# Table of densities for crystals of space group I4/m

Using SevenNet at the SevenNet-0 level, we calculated the densities of 11 crystals of space group I4/m. The results are tabulated below. The calculations do not produce the mean atomic mass, which is determined by the formula of each crystal.

```
crystal,density (g/cm³),mean atomic mass (u)
Sr2HfTaO6,7.6,63.1
CoNi2Pt12,18.7,167.8
Sr2NiTeO6,5.9,45.8
Ba2CaWO6,6.4,59.5
Sr2HfPbO6,7.5,65.7
Al4W,6.4,58.4
Sr2TaSbO6,6.5,57.4
Sr2TiPbO6,6.4,52.6
Ca2ZrRuO6,4.8,36.8
ScAlBi2O6,8.0,58.6
Zr4HfO10,6.9,46.9
```

Sorting the table by mean atomic mass shows the density generally increasing as well, with some exceptions. Ba2CaWO6 and Zr4HfO10 go against this tendency. Ba2CaWO6 has the higher mean atomic mass (59.5 u against 46.9 u), yet its density is lower (6.4 g/cm³ against 6.9 g/cm³).

The heavier atoms of Ba2CaWO6 are outweighed by the space they occupy: the volume per atom is 15.5 Å³ for Ba2CaWO6 and 11.3 Å³ for Zr4HfO10. This is why Ba2CaWO6 is less dense than Zr4HfO10. CoNi2Pt12 tops the table for density with 18.7 g/cm³, while Ca2ZrRuO6 comes last with 4.8 g/cm³.